**Results for crystals that contain fluorine: band gap, maximum zone-centre phonon frequency without LO shift and volume per atom**

The table gives band gap, maximum zone-centre phonon frequency without LO shift and volume per atom of 11 crystals that contain fluorine. These are calculated values, obtained with vdW-DF-cx in SIESTA. Mean atomic mass is included for reference. It is derived from the formula alone.

```
crystal          structure  band gap (eV)  mean atomic mass (u)  max. phonon at Γ, no LO shift (cm⁻¹)  volume per atom (Å³)
CsF              CsCl type            6.1                 75.95                                 104.5                 22.43
AgF              CsCl type            0.0                 63.43                                 194.5                 12.94
NaF              rock salt            6.3                 20.99                                 236.7                 13.08
Cu2AsF               P-4m2            0.0                 55.25                                 291.2                 14.97
BaSrF4              P4/nmm            6.7                 50.16                                 358.1                 17.94
MgF2              fluorite            6.2                 20.77                                 395.5                 10.39
Sc2Br3F3                R3            3.0                 48.33                                 401.7                 22.13
SrCaF4              P4/nmm            7.0                 33.95                                 409.5                 14.94
KMgF3     cubic perovskite            7.1                 24.08                                 446.1                 13.23
LiF               wurtzite            7.4                 12.97                                 508.2                 10.69
CaSiF6               Fm-3m            7.4                 22.77                                 707.6                 15.60
```

- The trend is positive. Crystals whose maximum zone-centre phonon frequency without LO shift is higher usually show a larger band gap.
- Sc2Br3F3 and NaF do not fit. With 401.7 cm⁻¹ against 236.7 cm⁻¹, Sc2Br3F3 has the higher maximum zone-centre phonon frequency without LO shift. Its band gap, 3.0 eV, is nonetheless smaller than that of NaF, 6.3 eV.
- Compare also Cu2AsF with CsF. The maximum zone-centre phonon frequency without LO shift is higher for Cu2AsF (291.2 cm⁻¹) than for CsF (104.5 cm⁻¹). The band gap does not follow. It is smaller for Cu2AsF (0.0 eV) than for CsF (6.1 eV).
- Compare Sc2Br3F3 and SrCaF4. Maximum zone-centre phonon frequency without LO shift: 401.7 cm⁻¹ and 409.5 cm⁻¹, almost equal. Band gap: 3.0 eV and 7.0 eV, clearly apart.